Here are 12 crystals of two elements. The elastic constant C12 and longitudinal speed of sound in each row come from BLYP calculations run in SIESTA 5.4.2.

```
crystal  structure  C12 (GPa)  longitudinal speed of sound (km/s)
ScF3     ReO3 type         14                                 7.5
LiMg     CsCl type         21                                 6.3
YAu      CsCl type         67                                 3.5
WO3         P6/mmm         82                                 7.2
ScN      rock salt        100                                 9.6
ZrN      rock salt        107                                 7.8
VIr         P4/mmm        117                                 5.2
AlNi     CsCl type        126                                 6.2
TiN      rock salt        133                                 9.8
NiSi         P2_13        144                                 5.6
CoRu     NiAs type        168                                 6.0
WO3         P4/nmm        178                                 6.1
```

The elastic constant C12 ranges from 14 GPa for ScF3 up to 178 GPa for WO3 (P4/nmm). The longitudinal speed of sound and the elastic constant C12 vary here without any clear connection. The longitudinal speed of sound of LiMg is 6.3 km/s, that of AlNi 6.2 km/s, close to each other. Yet the elastic constant C12 is 21 GPa for LiMg and 126 GPa for AlNi.